**Band gaps of crystals that contain magnesium**

We calculated the band gaps for 10 crystals that contain magnesium, using LDA in SIESTA, and collected the results in the table that follows. The starting point is a set of structures relaxed with rev-vdW-DF2, a different method from the one behind these results. The mean atomic mass isn't a result of the calculations. It follows directly from the formula.

```
crystal     structure  band gap (eV)  mean atomic mass (u)
MgGe2SnTe5       P3m1           0.00                102.92
MgGeTe3            Pm           0.20                 95.95
MgTl2C2         P-3m1           0.00                 91.42
MgPbO2           P4mm           1.45                 65.88
MgSnSeS         P-6m2           0.41                 63.51
MgHfGe2O5        P3m1           0.77                 47.56
MgSnO2         P4/nmm           1.88                 43.75
MgSnO2         P2_1/m           1.80                 43.75
Mg3PbO4          I4mm           1.32                 43.01
Mg2ZnSnO5        P3m1           0.96                 34.74
```

Of the crystals here, 6 contain oxygen. Their mean band gap is 1.36 eV, against 0.15 eV for the others. If you sort by band gap, the mean atomic masses tend to drop as you go, so a larger band gap mostly goes with a lower mean atomic mass. Compare MgSnO2 (P4/nmm) with Mg2ZnSnO5. The band gap is larger for MgSnO2 (P4/nmm) (1.88 eV against 0.96 eV), but the mean atomic mass of MgSnO2 (P4/nmm) is higher (43.75 u against 34.74 u). Keep in mind that the calculations say nothing about whether each crystal can be made, and some of these exist only on paper.